## The net spin moment per atom, degree of spin polarisation near the Fermi level and density of states near the Fermi level of crystals of two elements

Listed are 9 crystals of two elements with their net spin moment per atom, degree of spin polarisation near the Fermi level and density of states near the Fermi level, each calculated with PBE in GPAW.

| crystal | structure | net moment per atom (μB) | degree of spin polarisation (%) | DOS within 0.2 eV of the Fermi level (states/eV per atom) |
|---|---|---|---|---|
| AlCo | Pmmn | 0.073 | 15.37 | 0.87 |
| CoCu7 | Pmmm | 0.189 | 44.44 | 0.59 |
| Ti3Ta | Fm-3m | 0.315 | 11.47 | 1.98 |
| FePt9 | P-6m2 | 0.378 | 1.01 | 1.50 |
| MnCu5 | P2/m | 0.602 | 34.61 | 0.46 |
| FeNi3 | Pmmn | 1.165 | 62.55 | 0.89 |
| Mn2As | P4/nmm | 1.660 | 43.77 | 0.52 |
| MnFe3 | P2/m | 1.830 | 46.86 | 1.02 |
| Fe3Co | Cu3Au type | 2.320 | 66.19 | 1.29 |

No evident pattern links the degree of spin polarisation near the Fermi level to the density of states near the Fermi level among these crystals. The density of states near the Fermi level ranges from 0.46 states/eV per atom for MnCu5 to 1.98 states/eV per atom for Ti3Ta.